10 films with (110) faces were calculated with LDA in GPAW. The table gives their density of states near the Fermi level, work function and surface energy.

```
crystal,crystal structure,film,DOS within 0.2 eV of the Fermi level (states/eV per atom),work function (eV),surface energy (J/m²)
AlAu2(110),I4/mmm,4.7 Å,0.4,5.1,0.98
AlCo(110),CsCl type,9.9 Å,0.6,5.1,2.52
Au(110),fcc,17.2 Å,0.3,5.0,1.82
AlRu(110),CsCl type,12.5 Å,0.9,5.0,2.60
WAs(110),I4_1md,7.1 Å,0.6,4.7,1.72
W2Mo(110),Cmme,5.1 Å,1.1,4.5,3.62
TiMo(110),C2/m,3.9 Å,0.9,3.9,2.57
SrSi2(110),I4_1/amd,6.1 Å,0.4,3.5,0.85
ZrN(110),rock salt,6.4 Å,0.5,3.3,3.16
HfTiN2(110),P4/mmm,8.7 Å,0.4,2.6,1.76
```

With surface energies of 2.52 J/m² and 2.57 J/m², AlCo(110) and TiMo(110) are almost equal in surface energy, while their work functions of 5.1 eV and 3.9 eV differ clearly. In this set, work function shows no clear dependence on surface energy. The 3 crystals that contain aluminium have a mean work function of 5.1 eV, the others one of 3.9 eV.